For 10 crystals of space group Pnma that contain oxygen, the mean nearest-neighbour distance and density were calculated with SevenNet-0, using SevenNet, and are given in the following table. No calculation enters the mean atomic mass, which is given by the formula of each crystal.

| crystal | mean nearest-neighbour distance (Å) | mean atomic mass (u) | density (g/cm³) |
|---|---|---|---|
| MgSiO3 | 1.8543 | 20 | 4.0 |
| Mg2SiO4 | 1.7743 | 20 | 3.1 |
| Al2O3 | 1.8863 | 20 | 4.0 |
| Ca2SiO4 | 1.8465 | 25 | 2.9 |
| YNiO3 | 2.0057 | 39 | 5.9 |
| LaBO3 | 1.5936 | 40 | 5.2 |
| La2TiO5 | 2.0847 | 51 | 5.4 |
| SrHfO3 | 2.1843 | 63 | 7.5 |
| PbZrO3 | 2.2208 | 69 | 7.9 |
| BiBrO | 2.5031 | 102 | 7.4 |

The mean nearest-neighbour distance and the density tend to rise together across the table. The tendency does not hold for Ca2SiO4 and LaBO3. With a mean nearest-neighbour distance of 1.8465 Å, Ca2SiO4 exceeds LaBO3 (1.5936 Å), but the density of Ca2SiO4, 2.9 g/cm³, is lower than that of LaBO3, 5.2 g/cm³. The largest mean nearest-neighbour distance in the table belongs to BiBrO, with 2.5031 Å, and the smallest to LaBO3, with 1.5936 Å.